Calculated net spin moment per atom and surface energy for films with (110) faces

This report covers 17 films with (110) faces. Their net spin moment per atom and surface energy were obtained from PBE calculations carried out with FLEUR.

```
crystal,crystal structure,film,net moment per atom (μB),surface energy (J/m²)
MnGa(110),P4/mmm,9.6 Å,1.4,1.4
MnCoPd2(110),Pmmm,4.4 Å,1.7,1.5
Fe2CoAu(110),Pmmm,4.3 Å,1.9,1.5
CoRu2Sn(110),Heusler,8.8 Å,0.7,1.6
FeRh(110),CsCl type,17.0 Å,2.1,1.9
AlFe(110),CsCl type,16.3 Å,0.5,1.9
Fe2CoNi(110),Pmmm,6.2 Å,2.0,2.1
TiMnCo2(110),Heusler,4.1 Å,1.0,2.2
FeCo(110),CsCl type,12.1 Å,2.3,2.3
FeNi2(110),I4/mmm,7.1 Å,1.4,2.3
Mn2RuSi(110),F-43m,4.1 Å,2.1,2.3
Ni(110),fcc,11.2 Å,0.7,2.3
BeFeNi2(110),P4/mmm,5.4 Å,0.9,2.4
Fe3Co(110),Fm-3m,8.0 Å,2.4,2.4
Co(110),fcc,7.5 Å,1.7,2.5
Ta2CoMo(110),Heusler,8.9 Å,0.1,2.5
Fe(110),bcc,6.0 Å,2.6,2.5
```

Knowing the surface energy of a crystal in this table tells you little about its net spin moment per atom. Sorted from the largest net spin moment per atom to the smallest net spin moment per atom, the list starts with Fe(110) at 2.6 μB and ends with Ta2CoMo(110) at 0.1 μB.